The table lists elastic constant C11 and density for 12 crystals that contain indium, calculated with MACE-MPA-0+D3(BJ) in MACE 0.3.16. The mean atomic mass needs no calculation, since the formula already fixes it.

```
crystal,structure,C11 (GPa),density (g/cm³),mean atomic mass (u)
ScAlIn2N4,P-42m,183.8,5.4,45
LiInS2,R-3m,143.6,4.3,46
YInO3,R32,248.0,6.0,50
In2CdO4,spinel,169.4,6.8,58
InAgO2,R-3m,144.6,7.0,64
Ga3InSe2S2,P3m1,85.5,4.6,68
AlInSe3,R32,105.1,5.5,76
GaIn3As2P2,P-4m2,106.3,5.0,78
GaInAs2,P-4m2,100.2,5.4,84
GaInSe2,P-3m1,77.1,5.2,86
GaIn3Te4,P3m1,52.2,5.7,116
InSb,wurtzite,68.6,5.7,118
```

No crystal here exceeds the elastic constant C11 of YInO3, which is 248.0 GPa, and none falls below that of GaIn3Te4, which is 52.2 GPa. The mean atomic mass and the elastic constant C11 tend to move in opposite directions: a higher mean atomic mass usually comes with a lower elastic constant C11. An exception appears with In2CdO4 (mean atomic mass 58 u, elastic constant C11 169.4 GPa) and LiInS2 (mean atomic mass 46 u, elastic constant C11 143.6 GPa): the crystal with the higher mean atomic mass, In2CdO4, has the higher elastic constant C11. We find a further exception in GaIn3As2P2 and Ga3InSe2S2. Here GaIn3As2P2 has the higher mean atomic mass, 78 u versus 68 u, while its elastic constant C11 of 106.3 GPa is higher than the value of 85.5 GPa for Ga3InSe2S2. Averaged over the 3 crystals that contain oxygen, the elastic constant C11 is 187.3 GPa, against 102.5 GPa for the rest.